Worked example on films that contain gallium: electron affinity, ionisation energy and band gap

For this exercise, the electron affinity, ionisation energy and band gap of 9 films that contain gallium were calculated with optB86b-vdW, using VASP, and collected in the table below. The structures used here had first been relaxed with a different method, PBEsol.

| crystal | crystal structure | film | electron affinity (eV) | ionisation energy (eV) | band gap (eV) |
|---|---|---|---|---|---|
| Ga3InN4(010) | Cm | 4.9 Å | 4.78 | 5.622 | 0.84 |
| GaInAsN(11-20) | P3m1 | 5.6 Å | 4.81 | 5.243 | 0.43 |
| AlGa2N3(11-20) | P3m1 | 9.5 Å | 4.04 | 5.904 | 1.86 |
| VGaC2(11-20) | R3m | 9.8 Å | 4.09 | 4.654 | 0.56 |
| GaAgBrN(11-20) | R3m | 10.0 Å | 5.65 | 6.351 | 0.71 |
| Ga2Se3(010) | Cc | 17.5 Å | 4.23 | 5.474 | 1.24 |
| GaN(10-10) | wurtzite | 5.5 Å | 4.06 | 5.908 | 1.85 |
| GaInSb2(11-20) | R3m | 8.9 Å | 4.10 | 4.689 | 0.59 |
| Ga2O3(0001) | R-3c | 6.7 Å | 4.26 | 7.400 | 3.14 |

At one end of the range stood Ga2O3(0001), with an ionisation energy of 7.400 eV, the highest ionisation energy in the table. At the other end stood VGaC2(11-20), with 4.654 eV. As a rule, though not without exceptions, the crystals with the higher ionisation energy were also those with the larger band gap. This did not hold for GaAgBrN(11-20) and AlGa2N3(11-20). Although the ionisation energy was higher for GaAgBrN(11-20) (6.351 eV) than for AlGa2N3(11-20) (5.904 eV), the band gap of GaAgBrN(11-20) (0.71 eV) was smaller than that of AlGa2N3(11-20) (1.86 eV). We split the table into the 3 crystals that contain indium and the others. The mean ionisation energy was 5.185 eV for the first group and 5.949 eV for the second.